**Table of minimum direct gap, density and transverse speed of sound for crystals of space group P-3m1**

The table lists the minimum direct gap, density and transverse speed of sound of 11 crystals of space group P-3m1. All values were calculated with PBEsol in GPAW.

```
crystal   minimum direct gap (eV)  density (g/cm³)  transverse speed of sound (km/s)
KTlBr2                        3.0              4.8                               1.2
CaMg2Bi2                      0.6              5.7                               2.1
CaAg2S2                       0.8              5.3                               2.4
K2AgBr3                       2.4              3.9                               1.3
Ca2MgTe3                      2.4              4.6                               2.4
KTlI2                         2.8              4.9                               1.1
SiGe                          0.6              3.9                               3.8
LiSbS2                        1.1              4.0                               2.6
Y2Se3                         1.5              5.4                               1.7
KTlCl2                        3.5              4.2                               1.4
CaCd2P2                       0.9              5.0                               2.8
```

In this table, the transverse speed of sound of SiGe is the highest, at 3.8 km/s. That of KTlI2 is the lowest, at 1.1 km/s. In most cases, a larger minimum direct gap comes with a lower transverse speed of sound. LiSbS2 and CaMg2Bi2 break the pattern. The minimum direct gap is 1.1 eV for LiSbS2 and 0.6 eV for CaMg2Bi2. The transverse speed of sound is 2.6 km/s for LiSbS2 and 2.1 km/s for CaMg2Bi2, so that of LiSbS2 is higher. The series KTlCl2 1.4 km/s, KTlBr2 1.2 km/s, KTlI2 1.1 km/s changes one element down a group. Its transverse speed of sound goes down at each step.